Below are 9 films that contain silver with their mean nearest-neighbour distance, ionisation energy and minimum direct gap. All values were calculated in the unnamed plane-wave code at the PBEsol level.

\begin{tabular}{lrrrrr}
\hline
crystal & crystal structure & film & mean nearest-neighbour distance (Å) & ionisation energy (eV) & minimum direct gap (eV) \\
\hline
Ba2Ag2BiP(11-20) & P-6m2 & 9.4 Å & 2.8062 & 3.616 & 0.5 \\
GaAgBrN(11-20) & R3m & 8.3 Å & 2.0816 & 6.225 & 0.8 \\
BaAgBi(11-20) & P6\_3/mmc & 4.9 Å & 2.9489 & 3.669 & 0.8 \\
InAgS2(010) & Pna2\_1 & 16.3 Å & 2.4574 & 5.724 & 0.9 \\
GaAg2BS4(100) & I-4 & 13.7 Å & 2.1096 & 5.714 & 1.2 \\
BeAg2SnS4(100) & I-4 & 8.4 Å & 2.2038 & 5.175 & 1.3 \\
AlGaAg2As2I2(100) & C2 & 6.1 Å & 2.5233 & 4.826 & 1.4 \\
Mg2AlAgS4(100) & I-42m & 11.3 Å & 2.2990 & 6.295 & 1.7 \\
Na2Ag3Cl5(010) & C2/m & 5.9 Å & 2.5683 & 5.381 & 2.0 \\
\hline
\end{tabular}

- The mean nearest-neighbour distance broadly runs against the ionisation energy: a higher ionisation energy usually comes with a smaller mean nearest-neighbour distance.
- Against the trend, InAgS2(010) has a mean nearest-neighbour distance of 2.4574 Å, larger than the 2.2038 Å of BeAg2SnS4(100), even though its ionisation energy of 5.724 eV is higher than the 5.175 eV of BeAg2SnS4(100).
- BaAgBi(11-20) has the largest mean nearest-neighbour distance, at 2.9489 Å. GaAgBrN(11-20) has the smallest, at 2.0816 Å.